**Calculated band gap and ionisation energy of films with (11-20) faces**

Each of the 19 films with (11-20) faces below was calculated with HSE06@PBE in GPAW, and the table gives the resulting band gap and ionisation energy. Before these calculations, the structures had been relaxed with LDA.

| crystal | crystal structure | film | band gap (eV) | ionisation energy (eV) |
|---|---|---|---|---|
| BN(11-20) | wurtzite | 7.7 Å | 5.44 | 7.462 |
| CaHfO2F2(11-20) | R3m | 7.3 Å | 6.24 | 7.246 |
| LiGaO2(11-20) | R-3m | 8.7 Å | 4.41 | 7.211 |
| MgZnSe2(11-20) | R3m | 4.0 Å | 3.75 | 6.741 |
| Mg2SeS(11-20) | R3m | 6.1 Å | 3.80 | 6.628 |
| Zn4SeS3(11-20) | P3m1 | 9.5 Å | 3.56 | 6.610 |
| ZnSiN2(11-20) | R3m | 7.6 Å | 2.57 | 6.392 |
| CsICl2(11-20) | R-3m | 15.0 Å | 3.20 | 6.391 |
| Al2GaP3(11-20) | P3m1 | 3.8 Å | 2.90 | 6.360 |
| Zn2CdSe3(11-20) | P3m1 | 6.1 Å | 2.77 | 6.251 |
| MgCdTe2(11-20) | P3m1 | 4.5 Å | 3.39 | 6.240 |
| Al2AsP(11-20) | P3m1 | 7.8 Å | 2.49 | 6.090 |
| ZnTe(11-20) | wurtzite | 4.2 Å | 3.55 | 6.083 |
| YAgSe2(11-20) | P3m1 | 6.2 Å | 2.20 | 5.564 |
| B2PN(11-20) | R3m | 8.6 Å | 1.09 | 5.171 |
| Pb3TeSeS(11-20) | P3m1 | 6.4 Å | 0.79 | 4.676 |
| NaYAsBr(11-20) | R3m | 4.1 Å | 2.22 | 4.662 |
| Li3Sb(11-20) | P6_3/mmc | 4.6 Å | 1.36 | 3.744 |
| Ba2PCl(11-20) | R-3m | 11.4 Å | 1.47 | 3.390 |

No crystal here has an ionisation energy above that of BN(11-20), which is 7.462 eV, and none has one below that of Ba2PCl(11-20), which is 3.390 eV. Crystals with a higher ionisation energy mostly have a larger band gap as well, though not in every case. This does not hold for ZnSiN2(11-20) against ZnTe(11-20). With 6.392 eV its ionisation energy is higher than the 6.083 eV of ZnTe(11-20), but its band gap is smaller: 2.57 eV compared with 3.55 eV. The same holds for Pb3TeSeS(11-20) against Ba2PCl(11-20). With 4.676 eV, the ionisation energy of Pb3TeSeS(11-20) is higher than that of Ba2PCl(11-20) (3.390 eV), and still the band gap of Pb3TeSeS(11-20), 0.79 eV, is smaller than that of Ba2PCl(11-20), 1.47 eV.